Computed density of states near the Fermi level, minimum optical phonon frequency and maximum zone-centre phonon frequency without LO shift of crystals that contain gold

What you see in the table are the density of states near the Fermi level, minimum optical phonon frequency and maximum zone-centre phonon frequency without LO shift of 12 crystals that contain gold, calculated with PBE using VASP. The column with the mean atomic mass needs no calculation at all. You can read it off the formula.

| crystal | structure | DOS within 0.2 eV of the Fermi level (states/eV per atom) | min. optical phonon at Γ (cm⁻¹) | mean atomic mass (u) | max. phonon at Γ, no LO shift (cm⁻¹) |
|---|---|---|---|---|---|
| SrAuSi3 | I4mm | 0.26 | 99.96 | 74 | 339.8 |
| Na2Au | I4/mcm | 0.31 | 64.78 | 81 | 171.6 |
| LiGa2Au | Heusler | 0.29 | 98.02 | 86 | 264.9 |
| ScAlAu | half-Heusler | 1.28 | 172.41 | 90 | 240.1 |
| CoAuAs2 | P-3m1 | 0.72 | 44.73 | 101 | 206.4 |
| Zr4CoAu | I422 | 1.28 | 65.78 | 103 | 204.2 |
| Ga2AuPd | Heusler | 0.30 | 79.27 | 111 | 136.0 |
| GaAuTeSe | P4/mmm | 0.39 | −59.45 | 118 | 172.2 |
| NiAuSnSb | P3m1 | 0.46 | 70.98 | 124 | 195.9 |
| Na2Au3 | Immm | 0.23 | 40.23 | 127 | 185.0 |
| SrAu5 | P6/mmm | 0.35 | 40.00 | 179 | 165.0 |
| AuPt2 | CdI2 type | 1.21 | 54.49 | 196 | 148.7 |

Roughly speaking, the crystals with the higher mean atomic mass are the ones with the lower maximum zone-centre phonon frequency without LO shift, though there are exceptions. One pair that breaks the pattern is Zr4CoAu and Na2Au. The mean atomic mass of Zr4CoAu is 103 u and that of Na2Au is 81 u, yet the maximum zone-centre phonon frequency without LO shift of Zr4CoAu, 204.2 cm⁻¹, is higher than the 171.6 cm⁻¹ of Na2Au. If you scan the maximum zone-centre phonon frequency without LO shift column, the top value belongs to SrAuSi3 with 339.8 cm⁻¹ and the bottom value to Ga2AuPd with 136.0 cm⁻¹. If a frequency in this table comes out below zero, read it as an imaginary frequency. It shows that the structure would not stay in this form.